Using VASP with AM05, we calculated the minimum direct gaps of 13 crystals of space group Pm. Here are the numbers. The crystal structures used here had been relaxed beforehand with PBEsol. We list the mean atomic mass for reference. It is taken from the formula rather than computed.

```
crystal        mean atomic mass (u)  minimum direct gap (eV)
Lu4AlGaIn4N10                    70                      1.6
YAlGa2As4                        69                      0.4
TaSbO5                           55                      2.0
Si7Ge9                           53                      0.3
TaNbO5                           51                      2.4
YAlGa2P4                         47                      1.1
TaVO5                            45                      1.3
Sc4AlGaIn4N10                    44                      1.7
YAlGa2N4                         39                      1.9
Ge2SiN4                          33                      2.9
ZrTi3O8                          30                      3.1
Si3Ge3N8                         30                      3.3
Si5GeN8                          23                      4.1
```

As a rule of thumb for this table, the larger the minimum direct gap, the lower the mean atomic mass, although the trend is not strict. One exception is TaSbO5 compared with TaVO5: TaSbO5 has the larger minimum direct gap of the two (2.0 eV against 1.3 eV), yet its mean atomic mass is higher (55 u against 45 u). The same happens with Lu4AlGaIn4N10 and Si7Ge9. The minimum direct gap of Lu4AlGaIn4N10, at 1.6 eV, is larger than the 0.3 eV of Si7Ge9, but the mean atomic mass of Lu4AlGaIn4N10 is higher, at 70 u against 53 u.